The table lists the surface energy and mean nearest-neighbour distance of 18 films that contain tantalum. All values were calculated with PET-OMAD-S in UPET.

| crystal | crystal structure | film | surface energy (J/m²) | mean nearest-neighbour distance (Å) |
|---|---|---|---|---|
| TaW(010) | Cmmm | 13.8 Å | 2.97 | 2.734 |
| TaMo(110) | CsCl type | 13.6 Å | 2.89 | 2.724 |
| Ta5W4Mo(101) | P4/mmm | 12.6 Å | 3.45 | 2.696 |
| TaAgW3(010) | Cm | 4.6 Å | 2.47 | 2.622 |
| Ta2WMo2(010) | Fmmm | 4.6 Å | 2.83 | 2.613 |
| TaAs2(110) | C2/m | 12.5 Å | 1.49 | 2.590 |
| Ta3Ga2(100) | P4/mbm | 13.7 Å | 2.78 | 2.574 |
| TaNbSe8(100) | P422 | 18.0 Å | 0.08 | 2.570 |
| TaSi2(0001) | P6_422 | 11.0 Å | 2.26 | 2.554 |
| TaNbAsP(010) | Cm | 5.1 Å | 2.64 | 2.481 |
| Ba2ScTaS6(11-20) | R-3 | 7.1 Å | 0.46 | 2.478 |
| ZrTaC2(11-20) | R-3m | 8.0 Å | 3.55 | 2.158 |
| TaNbC2(110) | P4/mmm | 8.9 Å | 1.54 | 2.142 |
| TaN(11-20) | WC type | 5.9 Å | 3.02 | 2.093 |
| TiTaC2(10-10) | R-3m | 4.5 Å | 4.33 | 2.038 |
| TaMo2SbN2(110) | P4mm | 4.4 Å | 1.09 | 2.033 |
| TaCrC2(11-20) | P-6m2 | 5.4 Å | 2.15 | 1.959 |
| Ta2O5(001) | C2/c | 8.1 Å | 1.64 | 1.846 |

Sort the crystals by surface energy. The mean nearest-neighbour distance then rises and falls without a clear trend.